## Calculated density of states near the Fermi level and maximum atomic spin moment of crystals of space group P4/mmm

I calculated density of states near the Fermi level and maximum atomic spin moment for 6 crystals of space group P4/mmm with MS2, using GPAW 26.7.0. The results are collected in the table below. The crystal structures were relaxed beforehand with PBE.

| crystal | DOS within 0.2 eV of the Fermi level (states/eV per atom) | max. spin moment of an atom (μB) |
|---|---|---|
| Al2CoCu | 0.3 | 0.763 |
| NiAu | 0.8 | 0.816 |
| Ti2AlCo | 0.9 | 1.079 |
| KLaRu2O6 | 0.5 | 1.142 |
| NaLaRu2O6 | 0.4 | 1.265 |
| Co2AgIr | 0.7 | 2.088 |

Comparing the density of states near the Fermi level with the maximum atomic spin moment, I find no consistent pattern. The highest density of states near the Fermi level in the table belongs to Ti2AlCo (0.9 states/eV per atom), the lowest to Al2CoCu (0.3 states/eV per atom).